### Sheets that contain boron: minimum direct gap, electron affinity and ionisation energy

The table lists the minimum direct gap, electron affinity and ionisation energy of 6 sheets that contain boron, calculated with HSE06 in VASP. Structure relaxation was done earlier, with r2SCAN.

| crystal | minimum direct gap (eV) | electron affinity (eV) | ionisation energy (eV) |
|---|---|---|---|
| BN | 6.12 | 1.00 | 6.607 |
| B2PN | 2.81 | 3.34 | 6.147 |
| B2AsN | 2.16 | 3.60 | 5.761 |
| BP | 1.37 | 4.03 | 5.400 |
| BAs | 1.17 | 4.01 | 5.180 |
| BSb | 0.60 | 4.15 | 4.755 |

- The highest ionisation energy in the table belongs to BN (6.607 eV), the lowest to BSb (4.755 eV).
- Sorted by ionisation energy, the crystals stand in exactly the same order as sorted by minimum direct gap.
- Averaged over the 3 crystals that contain nitrogen, the ionisation energy is 6.172 eV. For the rest it is 5.112 eV.